We calculated minimum direct gaps for 10 crystals that contain titanium. The runs used B3LYP in Quantum ESPRESSO. Results are in the table. Before these calculations, the structures were relaxed with PBEsol. The calculations do not give the mean atomic mass. The formula fixes it.

| crystal | structure | mean atomic mass (u) | minimum direct gap (eV) |
|---|---|---|---|
| BaTiO3 | R3m | 47 | 4.51 |
| Ti2N2O | Cmc2_1 | 28 | 3.74 |
| Ba2ZrTiO6 | Fm-3m | 51 | 4.24 |
| BaTiO3 | P4mm | 47 | 4.05 |
| K2TiCl6 | Fm-3m | 38 | 3.78 |
| KLaTi2O6 | Amm2 | 37 | 3.93 |
| TiO2 | I4_1/amd | 27 | 4.33 |
| BaTiO3 | Amm2 | 47 | 4.35 |
| TiO2 | P3_121 | 27 | 5.44 |
| BaTiO3 | cubic perovskite | 47 | 3.68 |

The mean atomic mass does not follow the minimum direct gap in any clear way in this set. Compare Ti2N2O and K2TiCl6. Minimum direct gap: 3.74 eV and 3.78 eV, almost equal. Mean atomic mass: 28 u and 38 u, clearly apart.